### Table of effective electron mass, effective hole mass and band gap for crystals that contain selenium

This table gives effective electron mass, effective hole mass and band gap for 11 crystals that contain selenium. The values are not measured. They were calculated with PBE+D3, using VASP 6.6.1. The structures used here are not relaxed with the same method. They were relaxed earlier with PBE+D3(BJ). The mean atomic mass follows from the chemical formula alone, so it is not a calculated result.

```
crystal    structure  mean atomic mass (u)  electron mass (mₑ)  hole mass (mₑ)  band gap (eV)
Al2SeS        P6_3mc                 41.25               0.490             0.5            1.2
GaIn3Se3S         Pm                 85.39               0.091             0.2            0.5
GaIn3SeS3         Pm                 73.67               0.139             0.2            0.7
GaIn3Se4        P3m1                 91.26               0.075             0.1            0.3
Ga4SeS3         P3m1                 56.76               0.175             0.3            1.3
In4Se3S        P-6m2                 91.03               0.078             0.1            0.4
In4Se3S         P3m1                 91.03               0.080             0.1            0.4
Ga6Se5S           Cm                 70.44               0.120             0.2            0.9
In3Se2S           Cm                 89.08               0.091             0.2            0.5
In8TeSe6S        R3m                 97.00               0.074             0.1            0.3
Ga4TeSe2S       P3m1                 74.56               0.114             0.3            0.3
```

- The mean atomic mass and the band gap tend to move in opposite directions: a higher mean atomic mass usually goes with a smaller band gap.
- Compare In4Se3S (P-6m2) and Ga4TeSe2S. In4Se3S (P-6m2) has the higher mean atomic mass, 91.03 u against 74.56 u. Its band gap, however, is larger: 0.4 eV against 0.3 eV.
- Split the table in two groups. The 7 crystals that contain indium have a mean band gap of 0.4 eV, and all others have a mean of 0.9 eV.